Calculation of substitution energy and change in volume per atom for zinc-doped crystals

The table lists the substitution energy and change in volume per atom of 13 zinc-doped crystals, as calculated with PET-OMAD-S in UPET 0.3.1.

| crystal | crystal structure | defect | substitution energy (eV) | change in volume (%) |
|---|---|---|---|---|
| Li11Mg | P-6m2 | Zn-doped, cell of 48 atoms | −0.149 | −2.07 |
| Al2GaInN4 | R3m | Zn-doped, cell of 32 atoms | 0.184 | −1.94 |
| Hg2TeSe | R3m | Zn-doped, cell of 28 atoms | −0.715 | −1.70 |
| CaMg3 | Fm-3m | Zn-doped, cell of 32 atoms | 0.252 | −1.62 |
| AlInAs2 | R3m | Zn-doped, −1.2% biaxial strain in the (0001) plane, cell of 28 atoms | 0.283 | −0.89 |
| Al3Cu2 | P-3m1 | Zn-doped, cell of 30 atoms | −0.127 | −0.38 |
| AlGaPN | Pmm2 | Zn-doped, cell of 32 atoms | 0.537 | −0.36 |
| Al3GaBiAs3 | R3m | Zn-doped, cell of 32 atoms | 0.249 | −0.31 |
| NbAl5 | R-3c | Zn-doped, cell of 36 atoms | 0.260 | −0.24 |
| TaNbAl6 | C2/m | Zn-doped, cell of 24 atoms | 0.245 | −0.17 |
| BaGa2 | P4/nmm | Zn-doped, cell of 24 atoms | 0.511 | −0.11 |
| Al3Pd2 | P-3m1 | Zn-doped, cell of 30 atoms | 0.650 | −0.06 |
| CrAl10W | P312 | Zn-doped, cell of 36 atoms | 0.490 | −0.03 |

The substitution energy ranges from −0.715 eV for Zn-doped Hg2TeSe to 0.650 eV for Zn-doped Al3Pd2. Where the substitution energy is higher, the change in volume per atom is mostly larger too. An exception is found in Zn-doped AlInAs2 and Zn-doped TaNbAl6: the substitution energy of Zn-doped AlInAs2 is higher (0.283 eV against 0.245 eV), yet its change in volume per atom is smaller (−0.89 % against −0.17 %).